For 8 crystals of space group I4/mmm, density, mean nearest-neighbour distance and formation energy were calculated with PET-OMAD-S using UPET 0.3.1 and are tabulated below. Mean atomic masses follow from the formulas, not from the calculations.

```
crystal     density (g/cm³)  mean nearest-neighbour distance (Å)  formation energy (eV/atom)  mean atomic mass (u)
Pb5Te4S               8.199                                 3.10                      −0.379                   158
W2Mo                 16.474                                 2.72                      −0.004                   155
Nb3Pt4               15.450                                 2.71                      −0.602                   151
Ti2W3                13.577                                 2.71                       0.006                   129
W3Ge4                13.351                                 2.65                       0.003                   120
LiAu2P2               8.707                                 2.51                      −0.124                    93
Nb4N3                 8.405                                 2.16                      −1.187                    59
ZnBe3Se2S2            4.513                                 2.34                      −0.402                    39
```

Where the mean atomic mass is higher, the mean nearest-neighbour distance is mostly larger as well. Compared with ZnBe3Se2S2, Nb4N3 has the higher mean atomic mass (59 u against 39 u), yet its mean nearest-neighbour distance of 2.16 Å is smaller than the 2.34 Å of ZnBe3Se2S2.